The table below lists the minimum optical phonon frequency and Poisson's ratio of 12 crystals of space group Pmma. I calculate all values with SevenNet-l3i5 in SevenNet.

```
crystal  min. optical phonon at Γ (cm⁻¹)  Poisson's ratio
TaNbN2                               109           0.2868
CaScAl4                              115           0.2876
TaNbC2                               127           0.2938
YScAl4                               109           0.2969
HfCoSi2                               69           0.3158
HfRuSi2                               21           0.3310
WMoN2                                −91           0.3322
HfPdSi2                               59           0.3484
Fe2CoNi                               50           0.3596
PtW                                   46           0.3851
TiSiO4                               −73           0.3852
TaNbP2                               −85           0.3854
```

Crystals with a higher minimum optical phonon frequency mostly have a lower Poisson's ratio, though not without exception. Against this tendency, PtW has a higher minimum optical phonon frequency than WMoN2 (46 cm⁻¹ against −91 cm⁻¹) and yet a higher Poisson's ratio (0.3851 against 0.3322). TaNbN2 has the lowest Poisson's ratio, 0.2868, and TaNbP2 the highest, 0.3854.

In this table, a negative frequency stands for an imaginary one. Wherever a negative value shows up, the structure is not stable in this form.